## Crystals that contain aluminium: effective hole mass, effective electron mass and formation energy

Below are the effective hole mass, effective electron mass and formation energy of 10 crystals that contain aluminium. All values were calculated with PBE using SIESTA 5.4.2.

| crystal | structure | hole mass (mₑ) | electron mass (mₑ) | formation energy (eV/atom) |
|---|---|---|---|---|
| Al3GaO6 | Cm | 3.92 | 0.357 | -2.7294 |
| Al3GaIn4O12 | R3 | 1.97 | 0.240 | -2.0806 |
| AlGaIn2O6 | P-6m2 | 1.77 | 0.209 | -1.9678 |
| YAl2Ga2InN6 | Cm | 1.31 | 0.179 | -0.8561 |
| Y2AlGaIn2N6 | Pm | 0.70 | 0.161 | -0.7265 |
| AlGaAg2S4 | I-4 | 0.60 | 0.188 | -0.6623 |
| Al2CuAgSe4 | I-4 | 0.44 | 0.127 | -0.5962 |
| AlAgSe2 | I-42d | 0.41 | 0.136 | -0.6174 |
| Al2SbAs | R3m | 0.19 | 0.091 | -0.3113 |
| Al4In4SbAs3P4 | R3m | 0.17 | 0.082 | -0.3471 |

The formation energy ranges from -2.7294 eV/atom for Al3GaO6 up to -0.3113 eV/atom for Al2SbAs. On the whole, the formation energy goes down as the effective hole mass goes up, although some crystals may not fit the trend. A case that breaks the pattern is Al2CuAgSe4 next to AlAgSe2. Its effective hole mass is larger, 0.44 mₑ compared with 0.41 mₑ, and still its formation energy is higher, -0.5962 eV/atom compared with -0.6174 eV/atom. The 3 crystals that contain oxygen have a mean formation energy of -2.2593 eV/atom, compared with -0.5881 eV/atom for the rest.